Band gaps for crystals that contain silver

This table collects 7 crystals that contain silver together with their band gaps. The values come from calculations with RPBE, run in SIESTA. A different method, LDA, was used earlier to relax the crystal structures. One column is different from the rest: the mean atomic mass follows from the formula and is not a calculated result.

| crystal | structure | mean atomic mass (u) | band gap (eV) |
|---|---|---|---|
| NaAg2PS4 | I-42m | 49.7 | 2.073 |
| NaAg2AsS4 | I-42m | 55.2 | 1.141 |
| NaAg2SbS4 | I-42m | 61.1 | 0.887 |
| Ag2Se | Cmcm | 98.2 | 0.536 |
| NaAg2BiS4 | I-42m | 72.0 | 0.000 |
| NiCu7Ag2Pt2 | Pmm2 | 92.5 | 0.000 |
| CsAg4Se3 | P4/mmm | 100.2 | 0.000 |

- For NaAg2PS4 2.073 eV, NaAg2AsS4 1.141 eV, NaAg2SbS4 0.887 eV, NaAg2BiS4 0.000 eV, where one element moves down its group and the rest stays the same, the band gap drops from each crystal to the next.
- As a general tendency, the band gap is smaller where the mean atomic mass is higher.
- The trend is not followed by Ag2Se and NaAg2BiS4. The mean atomic mass of Ag2Se is higher (98.2 u, against 72.0 u for NaAg2BiS4), while the band gap of Ag2Se, at 0.536 eV, is larger than the 0.000 eV of NaAg2BiS4.
- The crystals that contain sulfur, 4 in all, have a mean band gap of 1.025 eV, while the other crystals have a mean of 0.179 eV.